# Comparison of crystals that contain tellurium by c-axis phonon-limited resistivity at 300 K and bulk modulus

All values below come from PBEsol calculations in the unnamed code and give the c-axis phonon-limited resistivity at 300 K and bulk modulus of 9 crystals that contain tellurium.

| crystal | c-axis phonon-limited resistivity at 300 K (μΩ cm) | bulk modulus (GPa) |
|---|---|---|
| PdPtTe4 (P-3m1) | 21.5 | 66.4 |
| PtTe2 (CdI2 type) | 20.8 | 66.8 |
| PdTe2 (CdI2 type) | 20.6 | 68.8 |
| ScTe (NiAs type) | 35.9 | 70.4 |
| Sc2GeTe (R-3m) | 20.5 | 73.9 |
| Sc2TeSe (R-3m) | 136.2 | 79.2 |
| ZrTe (NiAs type) | 27.6 | 105.4 |
| PdTe (NiAs type) | 16.9 | 115.9 |
| RhTe (NiAs type) | 20.6 | 144.8 |

The c-axis phonon-limited resistivity at 300 K is highest for Sc2TeSe, at 136.2 μΩ cm, and lowest for PdTe, at 16.9 μΩ cm. Knowing the bulk modulus of a crystal here says little about its c-axis phonon-limited resistivity at 300 K. Of the crystals listed, 3 contain scandium. Their mean c-axis phonon-limited resistivity at 300 K is 64.2 μΩ cm, that of the others 21.3 μΩ cm.